## Band gaps across crystals that contain chlorine

Band gaps, calculated with LDA in Elk 10.4.9, for 12 crystals that contain chlorine. Values are below. Geometry came from an earlier relaxation with r2SCAN, not with the method used here. Not computed: mean atomic mass. It is fixed by the formula.

```
crystal       structure  band gap (eV)  mean atomic mass (u)
CsSnIBrCl          Pmmm           0.32                 98.77
CsCl          rock salt           4.49                 84.18
CsCl          CsCl type           4.79                 84.18
CsSnBrCl2        P4/mmm           0.45                 80.48
AgCl          rock salt           0.61                 71.66
SrCl2          fluorite           4.85                 52.84
CaBrCl     half-Heusler           4.07                 51.81
Zn2PCl            P-6m2           0.00                 49.30
CaCl2          fluorite           4.55                 36.99
CaCl2              Pnnm           5.16                 36.99
MgCl2              Pnnm           4.46                 31.74
Li5PS4Cl2          Amm2           2.62                 22.07
```

For band gap, CaCl2 (Pnnm) is at the top with 5.16 eV and Zn2PCl at the bottom with 0.00 eV. Checked mean atomic mass against band gap. No clear relation in this set.